# Crystals of three elements, density of states near the Fermi level and mean nearest-neighbour distance

Here are 17 crystals of three elements. Their density of states near the Fermi level and mean nearest-neighbour distance were calculated with AM05 in VASP.

```
crystal,DOS within 0.2 eV of the Fermi level (states/eV per atom),mean nearest-neighbour distance (Å)
VCoSe4 (Cmmm),0.837,2.35
In5Sb4As (R3m),0.047,2.77
BeCu3Te4 (P-43m),0.590,2.45
CoPdO2 (R-3m),0.175,1.91
TaNb3W4 (Cmmm),0.664,2.73
Ni3Cu3Sn2 (P-6m2),0.538,2.56
AgPbAs (P4_2/mmc),0.254,2.63
TaMoSi (P-62m),0.352,2.54
BaMgIn3 (I-4m2),0.325,3.05
Ti2VGe6 (C222),0.396,2.62
NbSiC2 (R3m),0.469,1.96
Ge2PbC (R3m),0.115,2.19
MnGaRh2 (Heusler),0.659,2.58
Hf2TaC3 (P-3m1),0.230,2.26
Li6CS (P-6m2),0.110,2.16
ZrTiN2 (P4/mmm),0.402,2.20
GaFe2Co (F-43m),0.780,2.44
```

- In this set, the density of states near the Fermi level shows no clear trend with the mean nearest-neighbour distance.
- With almost equal mean nearest-neighbour distance (2.77 Å and 2.73 Å), In5Sb4As and TaNb3W4 still differ clearly in density of states near the Fermi level (0.047 states/eV per atom and 0.664 states/eV per atom).
- BaMgIn3 has the largest mean nearest-neighbour distance (3.05 Å), CoPdO2 the smallest (1.91 Å).